Table of band gap, density of states near the Fermi level and volume per atom for crystals of space group P6_3/mmc that contain sulfur

I calculated the band gap, density of states near the Fermi level and volume per atom of 11 crystals of space group P6_3/mmc that contain sulfur with r2SCAN, using the unnamed plane-wave code, and collect the results in the table below.

```
crystal,band gap (eV),DOS within 0.2 eV of the Fermi level (states/eV per atom),volume per atom (Å³)
Ti2S,0.00,0.691,16.06
Ir2CS,0.00,0.542,12.90
Nb2CS,0.00,0.427,13.81
Hf2S,0.00,0.413,19.38
Zr2S,0.00,0.386,20.44
TaInS2,0.00,0.374,21.00
TaSnS2,0.00,0.301,20.95
BaNbS3,0.00,0.296,23.72
BaTaS3,0.00,0.268,23.67
Ti2CS,0.00,0.257,12.46
Ga2CS,0.00,0.110,13.11
```

I see no systematic connection between the volume per atom and the density of states near the Fermi level in these data. Of the crystals in the table, 4 contain carbon. Their volume per atom averages 13.07 Å³, against 20.75 Å³ for all others. The volume per atom does not vary monotonically along the series Ti2S 16.06 Å³, Zr2S 20.44 Å³, Hf2S 19.38 Å³, in which a single element moves down its group.